Crystals that contain carbon compared by volume per atom and net spin moment per atom

This entry covers 12 crystals that contain carbon. Their volume per atom and net spin moment per atom come from PBE+U calculations run in VASP 6.6.1.

```
crystal,volume per atom (Å³),net moment per atom (μB)
Gd4Ni2PtC5 (C2/m),15.88,2.41
Eu6Mg23C (Fm-3m),26.54,1.46
EuAlRe2C (Cmcm),16.96,1.39
Eu2LuNi7C2 (P6_3/mmc),13.63,1.18
GdNi4C (P6/mmm),12.38,1.17
Gd3Ni13C2 (P6/mmm),12.90,1.06
GdLuRu2C4 (Pmma),13.64,0.88
Eu3Co11C4 (P6/mmm),12.03,0.73
Gd2Y2Fe3C6 (R-3m),14.70,0.62
Eu2YCo13C2 (P6/mmm),13.00,0.00
MnFeCO4 (Pnma),11.51,0.00
LiMnCO4 (Pnma),11.92,0.00
```

In general, where the volume per atom is larger, the net spin moment per atom is larger too, with some exceptions. It does not hold for Gd2Y2Fe3C6 and GdNi4C. Here the crystal with the larger volume per atom, Gd2Y2Fe3C6 (14.70 Å³ against 12.38 Å³), is also the one whose net spin moment per atom is smaller (0.62 μB against 1.17 μB).